Calculated distance to the site's neighbours, substitution energy and change in volume per atom for point defects in crystals that contain silicon

Below are distance to the site's neighbours, substitution energy and change in volume per atom for 13 point defects in crystals that contain silicon. They come from calculations with PBEsol, carried out in VASP.

```json
[
  {"crystal": "Si3Sn", "crystal structure": "R3m", "defect": "Co-doped, cell of 28 atoms", "mean distance to neighbours (Å)": 2.2824, "substitution energy (eV)": 1.4, "change in volume (%)": -2.23},
  {"crystal": "CaSi", "crystal structure": "Cmcm", "defect": "Y-doped, cell of 32 atoms", "mean distance to neighbours (Å)": 3.4097, "substitution energy (eV)": -0.5, "change in volume (%)": -0.75},
  {"crystal": "Si2PbC3", "crystal structure": "P3m1", "defect": "P-doped, cell of 36 atoms", "mean distance to neighbours (Å)": 1.8757, "substitution energy (eV)": 1.6, "change in volume (%)": -0.50},
  {"crystal": "NbSiC2", "crystal structure": "P3m1", "defect": "N-doped, cell of 36 atoms", "mean distance to neighbours (Å)": 1.9594, "substitution energy (eV)": -1.6, "change in volume (%)": -0.49},
  {"crystal": "Ru4SiGe3", "crystal structure": "R3", "defect": "Ga-doped, cell of 32 atoms", "mean distance to neighbours (Å)": 2.5097, "substitution energy (eV)": 0.7, "change in volume (%)": 0.39},
  {"crystal": "CoSi", "crystal structure": "P2_13", "defect": "Mn-doped, cell of 32 atoms", "mean distance to neighbours (Å)": 2.5198, "substitution energy (eV)": 0.7, "change in volume (%)": 0.51},
  {"crystal": "SiGeO4", "crystal structure": "Cmmm", "defect": "N-doped, cell of 24 atoms", "mean distance to neighbours (Å)": 1.8622, "substitution energy (eV)": 4.5, "change in volume (%)": 0.79},
  {"crystal": "Si2SnN4", "crystal structure": "Pm", "defect": "Cr-doped, cell of 28 atoms", "mean distance to neighbours (Å)": 1.8142, "substitution energy (eV)": 3.0, "change in volume (%)": 1.45},
  {"crystal": "ZnBeSi2As4", "crystal structure": "I-4", "defect": "Hg-doped, cell of 32 atoms", "mean distance to neighbours (Å)": 2.5547, "substitution energy (eV)": 0.9, "change in volume (%)": 1.47},
  {"crystal": "Si7Ge", "crystal structure": "R3m", "defect": "In-doped, cell of 32 atoms", "mean distance to neighbours (Å)": 2.5391, "substitution energy (eV)": 1.2, "change in volume (%)": 1.66},
  {"crystal": "Co8Si7Ge", "crystal structure": "R3", "defect": "Pt-doped, cell of 32 atoms", "mean distance to neighbours (Å)": 2.6011, "substitution energy (eV)": 0.6, "change in volume (%)": 2.02},
  {"crystal": "Si2Ge3SnN8", "crystal structure": "Pm", "defect": "Ga-doped, cell of 28 atoms", "mean distance to neighbours (Å)": 1.9209, "substitution energy (eV)": 2.9, "change in volume (%)": 2.65},
  {"crystal": "Si4GeC3", "crystal structure": "P-4m2", "defect": "P-doped, cell of 32 atoms", "mean distance to neighbours (Å)": 2.2200, "substitution energy (eV)": 1.3, "change in volume (%)": 3.61}
]
```

The highest substitution energy in the table belongs to N-doped SiGeO4 (4.5 eV), the lowest to N-doped NbSiC2 (-1.6 eV). There is a tendency for the distance to the site's neighbours to go down as the substitution energy goes up, with some exceptions. The tendency does not hold for Hg-doped ZnBeSi2As4 and N-doped NbSiC2. Although Hg-doped ZnBeSi2As4 has the higher substitution energy, 0.9 eV compared with -1.6 eV, its distance to the site's neighbours of 2.5547 Å is larger than the 1.9594 Å of N-doped NbSiC2. The defect energies are for neutral defects, with atoms exchanged with the pure elements.